Band gap and formation energy of crystals that contain hydrogen

The following table gives the band gap and formation energy for 8 crystals that contain hydrogen. Every entry is the result of a PBEsol calculation performed with VASP.

| crystal | structure | band gap (eV) | formation energy (eV/atom) |
|---|---|---|---|
| LiAu2H6 | P321 | 0.00 | 0.047 |
| FeHSe2 | P2_1/m | 0.00 | -0.099 |
| Y3H5C | P-62m | 0.00 | -0.261 |
| BaCuH3 | cubic perovskite | 0.00 | -0.367 |
| LiH | rock salt | 2.72 | -0.450 |
| Th2AlH4 | I4/mcm | 0.00 | -0.518 |
| Sr2PH | P3m1 | 1.50 | -0.792 |
| K2H2SO | Pm | 3.13 | -1.055 |

I find that formation energy and band gap tend to move in opposite directions: where the formation energy is higher, the band gap is usually smaller. A counterexample: LiH (formation energy -0.450 eV/atom, band gap 2.72 eV) and Th2AlH4 (formation energy -0.518 eV/atom, band gap 0.00 eV). The formation energy of LiH is higher, yet its band gap is larger. No crystal in the table exceeds LiAu2H6 in formation energy (0.047 eV/atom), and none falls below K2H2SO (-1.055 eV/atom).